Each row of the table is one of 6 oxygen-doped crystals that contain carbon, and the columns give the distance to the site's neighbours and change in volume per atom. These numbers were not measured but calculated, with r2SCAN+rVV10 in the unnamed plane-wave code.

```
crystal  crystal structure                     defect  mean distance to neighbours (Å)  change in volume (%)
C                     R-3m  O-doped, cell of 64 atoms                             1.48                  -0.5
TaMoC2               P-6m2  O-doped, cell of 48 atoms                             2.25                  -0.2
KCSN                  Pbcm  O-doped, cell of 32 atoms                             1.22                  -0.1
YC2                 I4/mmm  O-doped, cell of 24 atoms                             1.42                  -0.1
WC                 WC type  O-doped, cell of 36 atoms                             2.23                   0.0
SiC                   P3m1  O-doped, cell of 70 atoms                             2.05                   0.2
```

In this table, the distance to the site's neighbours and the change in volume per atom do not seem to be related in any clear way. The distance to the site's neighbours spans a range from 1.22 Å for O-doped KCSN up to 2.25 Å for O-doped TaMoC2. These are the smallest and largest values in the table.